# A look at crystals of space group Cmmm that contain oxygen through their effective hole mass and effective electron mass

None of the numbers in this table were measured. They are the effective hole mass and effective electron mass of 6 crystals of space group Cmmm that contain oxygen, computed with WC in FLEUR. Before these calculations, each structure was relaxed with another method, PBEsol. One column is different in kind: the mean atomic mass is simply worked out from the formula of each crystal.

```
crystal  hole mass (mₑ)  mean atomic mass (u)  electron mass (mₑ)
HfGeO4             1.68                  52.5               0.338
HfSiO4             1.70                  45.1               0.519
SnSiO4             1.36                  35.1               0.271
ScNbO4             2.07                  33.6               0.830
SiGeO4             1.26                  27.5               0.341
TiSiO4             1.74                  23.3               0.824
```

Of all the crystals in the table, ScNbO4 has the largest effective hole mass, at 2.07 mₑ, and SiGeO4 has the smallest, at 1.26 mₑ. There is a general tendency in the table for a larger effective electron mass to go along with a larger effective hole mass. Compare SiGeO4 and HfGeO4: the effective electron mass is larger for SiGeO4 (0.341 mₑ, against 0.338 mₑ), while the effective hole mass is smaller (1.26 mₑ, against 1.68 mₑ).